The table lists 12 films with (110) faces that contain nitrogen. For each crystal it gives the ionisation energy, electron affinity and minimum direct gap. All values were calculated with PBE in SIESTA 5.4.2. Before these calculations, the structures had been relaxed with PBEsol.

```
crystal	crystal structure	film	ionisation energy (eV)	electron affinity (eV)	minimum direct gap (eV)
ScGa2N3(110)	–	10 Å, Sc at the surface	2.74	1.31	1.43
Li4PC2N3(110)	Amm2	4.0 Å	4.87	1.37	3.50
Ca3BN3(110)	P4/mmm	5.0 Å	2.44	1.29	1.17
Sc4AlN5(110)	I4/mmm	8.8 Å	3.36	2.98	0.38
Sc3Ga2N5(110)	I4/mmm	8.8 Å	3.68	2.95	0.74
BN(110)	zinc blende	6.4 Å	6.53	4.33	2.56
ScAl2InN4(110)	Imma	10.8 Å	4.21	2.66	1.61
AlGa2N3(110)	–	10 Å, Al at the surface	5.47	3.62	1.99
InN(110)	zinc blende	14.1 Å	5.04	4.65	0.38
Ga2InN3(110)	–	10 Å, In at the surface	4.54	4.26	0.29
Al5P3N2(110)	–	10 Å, N at the surface	4.71	4.45	0.36
Sc3AlInN5(110)	I4mm	4.5 Å	3.57	2.84	0.74
```

Crystals with a higher ionisation energy mostly have a larger electron affinity as well. This is a tendency, not a strict rule. An exception: Li4PC2N3(110) has an ionisation energy of 4.87 eV, above the 3.36 eV of Sc4AlN5(110). Its electron affinity, 1.37 eV, is smaller than the 2.98 eV of Sc4AlN5(110). AlGa2N3(110) and Al5P3N2(110) are also an exception. AlGa2N3(110) has the higher ionisation energy, with 5.47 eV against 4.71 eV. Yet its electron affinity is smaller, with 3.62 eV against 4.45 eV. Consider the 5 crystals that contain scandium. On average their ionisation energy is 3.51 eV. The other crystals average 4.80 eV.